This table collects calculated values for 7 crystals of four elements. The properties shown are effective electron mass and band gap, and every value comes from LDA+U calculations in SIESTA 5.4.2. These calculations did not relax the structures themselves. The structures had already been relaxed with PBEsol.

```
crystal             electron mass (mₑ)  band gap (eV)
Cu8SeSO2 (F-43m)                 0.457           1.50
BaSn2PbO6 (I4mm)                 0.195           0.67
Li2TaAsO6 (R-3)                  0.686           2.64
Y2AsPO8 (I-42d)                  0.925           4.52
ZrTiPb2O6 (P4/mcc)               0.290           2.11
KAuRe2O8 (I-4)                   0.639           1.34
Sr2HfTiO6 (I4/m)                 0.747           2.98
```

In this table, a larger effective electron mass mostly comes with a larger band gap. We should read this as a tendency, since not every pair of crystals follows it. KAuRe2O8 does not follow this pattern. Its effective electron mass of 0.639 mₑ is larger than the 0.290 mₑ of ZrTiPb2O6, yet its band gap, 1.34 eV, is smaller than that of ZrTiPb2O6 (2.11 eV). The effective electron mass spans a range from 0.195 mₑ for BaSn2PbO6 up to 0.925 mₑ for Y2AsPO8. These are the smallest and largest values in the table.